For 8 crystals of space group Pm-3m, the table gives the mean nearest-neighbour distance and density obtained from PBEsol calculations in GPAW. Mean atomic masses in the table follow directly from the formulas and are not results of the calculations.

\begin{tabular}{lrrr}
\hline
crystal & mean nearest-neighbour distance (Å) & density (g/cm³) & mean atomic mass (u) \\
\hline
Ca3SnO & 2.5896 & 3.869 & 50.99 \\
Ti3AlB & 2.2909 & 3.976 & 36.28 \\
Ba3SnO & 2.9329 & 5.711 & 109.34 \\
Ca3PCl3 & 2.8122 & 2.404 & 36.79 \\
Ba3GeTe4 & 3.3884 & 5.309 & 124.38 \\
Mg3SiTe & 2.7053 & 3.043 & 45.72 \\
SnPb3Se4 & 3.0296 & 7.884 & 132.02 \\
Sr3SnO & 2.7618 & 4.974 & 79.51 \\
\hline
\end{tabular}

Among these crystals, Ba3GeTe4 has the largest mean nearest-neighbour distance, at 3.3884 Å, while Ti3AlB has the smallest, at 2.2909 Å. Where the mean nearest-neighbour distance is larger, the mean atomic mass is usually higher too. Compare Ca3PCl3 and Ca3SnO. Although the mean nearest-neighbour distance of Ca3PCl3 is larger (2.8122 Å against 2.5896 Å), its mean atomic mass (36.79 u) is lower than the 50.99 u of Ca3SnO.